Mean nearest-neighbour distance, minimum direct gap, formation energy and effective hole mass in crystals that contain lead

This table covers 19 crystals that contain lead. For each, it gives the mean nearest-neighbour distance, minimum direct gap, formation energy and effective hole mass. We calculated them with r2SCAN in VASP.

```
crystal	structure	mean nearest-neighbour distance (Å)	minimum direct gap (eV)	formation energy (eV/atom)	hole mass (mₑ)
HgPbSe2	I4/mcm	2.865	0.385	-0.320	0.396
Sn6Pb2Te2Se5S	Pm	2.759	1.112	-0.446	0.711
CdPbTeSe	P3m1	2.825	1.380	-0.479	0.448
SnPb2Se2S	I4mm	2.884	0.310	-0.582	0.255
Cd2SnPb2S5	R3m	2.848	0.814	-0.619	0.358
Pb2SeS	P4/nmm	2.992	0.644	-0.669	0.148
Zn5PbSe6	P3m1	2.491	1.348	-0.749	0.447
HfPbN2	P4/nmm	2.119	0.997	-0.941	0.281
Pb2O3	P2_1/c	2.188	1.500	-1.136	2.234
Mg2PbSe2S	Cmc2_1	2.529	2.779	-1.161	1.165
Mg4PbSe2S3	I4mm	2.588	1.408	-1.333	0.984
Cs4GePb3Br12	Im-3m	3.124	1.688	-1.524	0.151
Nb2Pb3O8	C2	1.978	3.896	-2.180	1.197
Ca2PbO4	Pbam	2.227	2.151	-2.396	1.818
Sr2HfPbO6	Amm2	2.189	1.763	-2.778	0.795
ZrAl2PbO6	I-42m	1.995	3.112	-2.863	0.768
SrTi2PbO6	I4mm	2.044	2.451	-3.035	0.993
SrZr2PbO6	Cmmm	2.205	3.565	-3.185	0.552
CaHf2PbO6	Amm2	2.125	3.853	-3.260	0.657
```

The lowest formation energy belongs to CaHf2PbO6 (-3.260 eV/atom). The highest belongs to HgPbSe2 (-0.320 eV/atom). There is an inverse trend between the formation energy and the minimum direct gap. Crystals with a higher formation energy mostly show a smaller minimum direct gap. Nb2Pb3O8 and SrTi2PbO6 break the pattern. The formation energy is -2.180 eV/atom for Nb2Pb3O8 and -3.035 eV/atom for SrTi2PbO6. The minimum direct gap is 3.896 eV for Nb2Pb3O8 and 2.451 eV for SrTi2PbO6, so that of Nb2Pb3O8 is larger.